For this sheet I ran rigid-ion Morse calculations in LAMMPS on 9 films that contain zinc. The table gives the resulting surface energy and mean nearest-neighbour distance.

<table>
<tr><th>crystal</th><th>crystal structure</th><th>film</th><th>surface energy (J/m²)</th><th>mean nearest-neighbour distance (Å)</th></tr>
<tr><td>Zn2SnO4(010)</td><td>Pbam</td><td>4.9 Å</td><td>0.9</td><td>1.918</td></tr>
<tr><td>MgZn5O6(10-10)</td><td>P31m</td><td>14.8 Å</td><td>1.3</td><td>1.947</td></tr>
<tr><td>MgZn2O3(010)</td><td>Imm2</td><td>19.4 Å</td><td>1.3</td><td>1.950</td></tr>
<tr><td>ZnSnO3(100)</td><td>C2/m</td><td>19.0 Å</td><td>1.0</td><td>1.962</td></tr>
<tr><td>ZrZnO3(11-20)</td><td>R3c</td><td>10.6 Å</td><td>2.2</td><td>2.005</td></tr>
<tr><td>Zn2SiO4(010)</td><td>Pbam</td><td>14.0 Å</td><td>1.6</td><td>1.844</td></tr>
<tr><td>ZnGeO3(10-11)</td><td>R-3</td><td>8.2 Å</td><td>1.9</td><td>1.813</td></tr>
<tr><td>MnZnO2(11-20)</td><td>P-6m2</td><td>7.1 Å</td><td>1.0</td><td>2.028</td></tr>
<tr><td>ZnSn2O5(001)</td><td>Cmcm</td><td>10.4 Å</td><td>2.0</td><td>1.953</td></tr>
</table>

I looked for a connection between the surface energy and the mean nearest-neighbour distance but see none that is clear. Among these crystals, the surface energy of ZrZnO3(11-20) is highest, at 2.2 J/m², while that of Zn2SnO4(010) is lowest, at 0.9 J/m².